### Young's modulus, elastic constant C33, elastic constant C44 and formation energy for crystals of three elements

Calculations with MACE-MPA-0 in MACE provided the Young's modulus, elastic constant C33, elastic constant C44 and formation energy for the 8 crystals of three elements in the following table.

```json
[
  {"crystal": "TaCo6W", "structure": "P-6m2", "Young's modulus (GPa)": 286.9, "C33 (GPa)": 438, "C44 (GPa)": 90.3, "formation energy (eV/atom)": -0.14},
  {"crystal": "CoNi9Pt2", "structure": "P4/mmm", "Young's modulus (GPa)": 254.2, "C33 (GPa)": 301, "C44 (GPa)": 128.7, "formation energy (eV/atom)": -0.04},
  {"crystal": "PdWGe", "structure": "P-62m", "Young's modulus (GPa)": 181.7, "C33 (GPa)": 287, "C44 (GPa)": 113.2, "formation energy (eV/atom)": 0.06},
  {"crystal": "TiCdN2", "structure": "I-42d", "Young's modulus (GPa)": 127.0, "C33 (GPa)": 173, "C44 (GPa)": 64.3, "formation energy (eV/atom)": -0.70},
  {"crystal": "LuScO3", "structure": "P-3m1", "Young's modulus (GPa)": 107.6, "C33 (GPa)": 193, "C44 (GPa)": 93.4, "formation energy (eV/atom)": -3.66},
  {"crystal": "Al5BSb6", "structure": "P3m1", "Young's modulus (GPa)": 65.2, "C33 (GPa)": 108, "C44 (GPa)": 22.4, "formation energy (eV/atom)": 0.01},
  {"crystal": "AlPO4", "structure": "I-4", "Young's modulus (GPa)": 52.5, "C33 (GPa)": 62, "C44 (GPa)": 17.5, "formation energy (eV/atom)": -2.84},
  {"crystal": "In2CS", "structure": "R3m", "Young's modulus (GPa)": 38.6, "C33 (GPa)": 27, "C44 (GPa)": 7.0, "formation energy (eV/atom)": 0.29}
]
```

The formation energy and the elastic constant C33 show no clear relation in this table. At 0.29 eV/atom, the formation energy of In2CS is the highest in the table, while LuScO3 has the lowest, -3.66 eV/atom.